We consider 12 films that contain lutetium. Their minimum direct gap, mean nearest-neighbour distance, electron affinity and surface energy were calculated with VASP at the PBEsol level and are listed below.

```
crystal,crystal structure,film,minimum direct gap (eV),mean nearest-neighbour distance (Å),electron affinity (eV),surface energy (J/m²)
LuVO4(110),I4_1/amd,7.4 Å,2.619,1.79,5.018,0.88
LuScNi2Sb2(11-20),R3m,4.3 Å,0.304,2.46,3.425,1.45
NaLuS2(11-20),R-3m,5.8 Å,1.763,2.63,2.844,1.03
Lu2O3(0001),P-3m1,11.4 Å,3.663,2.22,2.926,0.87
LaLuY2O6(010),Cm,5.5 Å,2.484,2.15,1.505,1.46
LaLuCO(11-20),R3m,7.1 Å,0.733,2.23,2.007,1.35
LuPO4(110),I4_1/amd,4.8 Å,4.345,1.66,3.192,0.99
LuCuS2(11-20),P3m1,5.7 Å,1.453,2.32,3.459,0.86
LuNiP(110),half-Heusler,4.1 Å,0.268,2.37,3.173,1.50
Lu2BiP(11-20),R-3m,4.0 Å,0.913,2.69,3.801,1.02
CsLuS2(11-20),P6_3/mmc,7.9 Å,2.508,2.75,1.724,0.54
LuZnCuAs2(11-20),P3m1,8.1 Å,0.657,2.49,3.635,0.92
```

In this table, the electron affinity and the surface energy show no clear relation.